## Point defects in crystals that contain iron and their calculated gap between filled and empty levels and maximum atomic spin moment

We calculated the gap between filled and empty levels and maximum atomic spin moment of 10 point defects in crystals that contain iron using r2SCAN as implemented in the unnamed code, and the results are collected in the following table. Structural relaxation preceded these calculations and was done with PBEsol.

| crystal | crystal structure | defect | gap between filled and empty levels (eV) | max. spin moment of an atom (μB) |
|---|---|---|---|---|
| Ti2FeCuO6 | R3 | Cu vacancy, cell of 39 atoms | 0.00 | 3.847 |
| FeSbO4 | Cmmm | Sb vacancy, cell of 23 atoms | 0.00 | 3.124 |
| Mn2FeCuO6 | R3 | O vacancy (3-fold site), cell of 39 atoms | 0.00 | 3.664 |
| LaFeBi2O6 | R3 | O vacancy (4-fold site), cell of 29 atoms | 0.02 | 3.604 |
| Rb4FeAgF8 | C2/m | Rb vacancy (site 1 of 2), cell of 27 atoms | 0.02 | 3.960 |
| FeAsS | P2_1/c | Fe-on-S antisite, cell of 36 atoms | 0.09 | 2.665 |
| Li2V2MnFeO8 | C2/m | O vacancy (next to 1 Li, 1 Mn and 1 V), cell of 41 atoms | 0.51 | 3.946 |
| ScFeO3 | R32 | Sc vacancy, cell of 39 atoms | 0.88 | 3.799 |
| CaFeP2O7 | P-1 | Ca-on-Fe antisite, cell of 44 atoms | 0.95 | 3.455 |
| Fe2TeSO8F2 | C2 | O vacancy (site 3 of 4), cell of 27 atoms | 1.23 | 3.909 |

Comparing the gap between filled and empty levels with the maximum atomic spin moment, we find no clear trend in this table.